## Films with (001) faces: surface energy and electron affinity

What follows is a table of 18 films with (001) faces. For each, the surface energy and electron affinity come from calculations with PBE, carried out in VASP.

```
crystal        crystal structure    film  surface energy (J/m²)  electron affinity (eV)
CsClO4(001)                F-43m   4.0 Å                   0.06                    1.54
WPbO4(001)                I4_1/a   6.1 Å                   0.21                    3.75
SrLiSbS3(001)             P2_1/c  12.1 Å                   0.29                    3.17
Na3HF2(001)                 C2/m   6.3 Å                   0.35                    0.76
SrMoO4(001)               I4_1/a   6.1 Å                   0.36                    3.28
ScNbO4(001)               I4_1/a   5.3 Å                   0.56                    3.39
SrCaGe(001)                 Pnma  18.4 Å                   0.61                    2.37
MgTiO3(001)                 C2/m  17.8 Å                   0.73                    5.81
HfCdO3(001)                 C2/m  21.2 Å                   0.82                    3.65
MgGeO3(001)                 C2/m  11.8 Å                   0.86                    4.58
SrMgO2(001)                 Pnma   5.7 Å                   0.93                    2.32
Ga2O3(001)                  C2/m  17.1 Å                   1.02                    5.84
LuN(001)               rock salt   9.5 Å                   1.15                    2.97
NbNO(001)                 P2_1/c  10.3 Å                   1.27                    5.16
SnO2(001)                 rutile   9.7 Å                   1.74                    6.06
HfO2(001)                 rutile  11.3 Å                   1.88                    2.01
ZrHfO4(001)                 P2_1  15.8 Å                   2.00                    1.63
Sc2AlN3(001)                Immm  18.5 Å                   2.55                    2.67
```

The highest surface energy belongs to Sc2AlN3(001) (2.55 J/m²), while CsClO4(001) has the lowest (0.06 J/m²). The surface energy does not appear to follow the electron affinity in any clear way for this set of crystals. If we separate the 3 crystals that contain nitrogen from the rest, the mean surface energy comes to 1.66 J/m² for that group and 0.83 J/m² for the others.